Crystals that contain calcium: volume per atom, band gap, formation energy and density

Below you'll find 12 crystals that contain calcium with their volume per atom, band gap, formation energy and density. These are calculated values. The method was revTPSS, run in VASP 6.6.1.

| crystal | structure | volume per atom (Å³) | band gap (eV) | formation energy (eV/atom) | density (g/cm³) |
|---|---|---|---|---|---|
| CaPb3 | Cu3Au type | 29.2 | 0.0 | −0.356 | 9.4 |
| CaSnPb2 | P4/mmm | 28.2 | 0.0 | −0.405 | 8.4 |
| CaSn2Pb | P4/mmm | 27.1 | 0.0 | −0.461 | 7.4 |
| Ca2Ta2O7 | Fd-3m | 13.1 | 2.4 | −3.006 | 6.4 |
| CaGe2 | CdI2 type | 22.9 | 0.0 | −0.544 | 4.5 |
| CaGe2 | Cmmm | 22.9 | 0.0 | −0.468 | 4.5 |
| CaGe2 | R-3m | 23.3 | 0.0 | −0.555 | 4.4 |
| SrCaO2 | P4/mmm | 15.8 | 3.4 | −2.842 | 4.2 |
| Ca3P2O8 | R-3m | 11.5 | 5.7 | −2.898 | 3.4 |
| CaF2 | fluorite | 13.7 | 7.5 | −3.928 | 3.2 |
| Ca3In | Fm-3m | 32.1 | 0.0 | −0.221 | 3.0 |
| CaCl2 | fluorite | 25.3 | 5.2 | −2.437 | 2.4 |

Crystals with a higher formation energy mostly have a larger volume per atom as well. It is a tendency, not a strict rule. CaGe2 (Cmmm) and CaCl2 go against this. CaGe2 (Cmmm) has the higher formation energy, −0.468 eV/atom against −2.437 eV/atom. Yet its volume per atom is smaller, 22.9 Å³ against 25.3 Å³. The volume per atom of Ca3In is the largest here, 32.1 Å³. The volume per atom of Ca3P2O8 is the smallest, 11.5 Å³.